Table of volume per atom and formation energy: crystals that contain sodium

Logged here are 9 crystals that contain sodium with their volume per atom and formation energy, computed at the SevenNet-0 level using SevenNet.

```
crystal            volume per atom (Å³)  formation energy (eV/atom)
Na3LiTa4O12 (R32)                  11.9                      -2.686
Na3NbO8 (I-42m)                    13.5                      -1.314
NaLaHf2O6 (I-42m)                  13.5                      -3.302
NaSc2AuO4 (C2/m)                   14.4                      -2.551
NaAgO (P4/mmm)                     16.3                      -0.762
NaI3O8 (P-4)                       17.3                      -0.645
NaCrSe2 (R-3m)                     21.1                      -0.837
KNa5P2 (P-6m2)                     26.4                      -0.256
K5NaS3 (P-62m)                     33.9                      -0.950
```

Taken across the table, the crystals with the higher formation energy mostly show the larger volume per atom too. Compare NaI3O8 and K5NaS3. Although NaI3O8 has the higher formation energy (-0.645 eV/atom, with -0.950 eV/atom for K5NaS3), its volume per atom is smaller, at 17.3 Å³ against 33.9 Å³. For formation energy, the extremes are KNa5P2 at -0.256 eV/atom and NaLaHf2O6 at -3.302 eV/atom, the former being the highest and the latter the lowest in the set. The 6 crystals that contain oxygen have a mean formation energy of -1.877 eV/atom, against -0.681 eV/atom for the others.